Table of longitudinal speed of sound and bulk modulus for crystals that contain oxygen

Below are 7 crystals that contain oxygen with their longitudinal speed of sound and bulk modulus. The values come from PBEsol calculations in the unnamed code. The mean atomic mass is fixed by the formula and is not an output of the calculations.

| crystal | longitudinal speed of sound (km/s) | mean atomic mass (u) | bulk modulus (GPa) |
|---|---|---|---|
| GeO2 (Pbcn) | 8.2 | 35 | 240.24 |
| NaLi3PbO4 (P-1) | 4.8 | 35 | 71.88 |
| SrZn2O3 (Immm) | 5.8 | 44 | 130.51 |
| TaGaO4 (C2/m) | 6.3 | 52 | 188.68 |
| Lu3AlO6 (R-3) | 5.6 | 65 | 172.00 |
| YCd2BiBr2O4 (Pm) | 3.0 | 75 | 34.53 |
| WPbO4 (I4_1/a) | 3.6 | 76 | 74.57 |

The longitudinal speed of sound ranges from 3.0 km/s for YCd2BiBr2O4 to 8.2 km/s for GeO2. On the whole, the bulk modulus is higher where the longitudinal speed of sound is higher. The tendency does not hold for NaLi3PbO4 and WPbO4. Although NaLi3PbO4 has the higher longitudinal speed of sound of the two (4.8 km/s, 3.6 km/s), its bulk modulus of 71.88 GPa is lower than the 74.57 GPa of WPbO4.